# Net spin moments per atom of crystals of space group R3c

This entry covers 6 crystals of space group R3c. Their net spin moments per atom were calculated with WC, using Quantum ESPRESSO. PBEsol was used for the preceding structure relaxation. Unlike the other columns, the mean atomic mass follows directly from the formula.

| crystal | net moment per atom (μB) | mean atomic mass (u) |
|---|---|---|
| MnPtO3 | 0.00 | 59.6 |
| FeSbO3 | 0.97 | 45.1 |
| MnSnO3 | 0.00 | 44.3 |
| MnFeO3 | 0.88 | 31.8 |
| TiFeO3 | 0.80 | 30.3 |
| ScFeO3 | 0.50 | 29.8 |

Averaged over the 3 crystals that contain manganese, the net spin moment per atom is 0.29 μB. Averaged over all others, it is 0.76 μB. In this set, the mean atomic mass does not follow the net spin moment per atom in any clear way.